The table lists the distance to the site's neighbours, change in volume per atom and maximum gap near the Fermi level of 15 point defects in crystals that contain gallium, calculated with PBEsol in the unnamed plane-wave code.

```
crystal      crystal structure                                                              defect  mean distance to neighbours (Å)  change in volume (%)  max. gap near the Fermi level (eV)
SrGa2Te2Se2               Cccm                                          Cl-doped, cell of 28 atoms                            2.827                -0.465                                1.02
Al3Ga2Sb5                   C2                                          Cd-doped, cell of 30 atoms                            2.754                 0.881                                0.80
Al3Ga2As5                  R3m                                          Sn-doped, cell of 30 atoms                            2.647                 2.373                                0.66
Al2Ga2SbAs3               Amm2                                          Cd-doped, cell of 48 atoms                            2.616                 0.575                                0.31
Ga5As3P2                   R3m                                          Bi-doped, cell of 40 atoms                            2.606                 1.778                                0.36
Ga5As4P                   Imm2                                          Se-doped, cell of 30 atoms                            2.554                 1.576                                0.43
GaInAsP                     Cm                                                              25% Hf                            2.552                 0.112                                0.94
Al4GaSb5                  Imm2                                           S-doped, cell of 30 atoms                            2.485                -1.750                                0.56
Al2Ga2SnO8                C2/m                                                             2.5% Cl                            2.415                 2.803                                2.65
Ga2AsP                  Pmn2_1                                          Si-doped, cell of 32 atoms                            2.371                 0.469                                0.98
GaAgO2                    R-3m                                                            7.69% Hg                            2.185                 0.821                                0.54
Al2Ga2GeO8                C2/m                                           F-doped, cell of 26 atoms                            2.128                 2.740                                2.50
Sc3Ga2InN6                  Cm                                          Si-doped, cell of 24 atoms                            2.015                -1.926                                1.32
GaN                      I-4m2  O-doped, −2.4% biaxial strain in the (001) plane, cell of 32 atoms                            2.004                 0.842                                1.50
VGaC2                       Cm                                          Ge-doped, cell of 40 atoms                            1.976                -0.244                                0.48
```

Of all entries, Al2Ga2SnO8 with 2.5% Cl has the largest change in volume per atom, 2.803 %, and Si-doped Sc3Ga2InN6 the smallest, -1.926 %. The data give no sign of a clear connection between distance to the site's neighbours and change in volume per atom. A mean change in volume per atom of 2.121 % holds for the 3 crystals that contain oxygen, and a mean of 0.352 % for all others. The change in volume per atom of Si-doped Sc3Ga2InN6 is -1.926 % and that of O-doped GaN is 0.842 %, although their distance to the site's neighbours is nearly the same: 2.015 Å against 2.004 Å.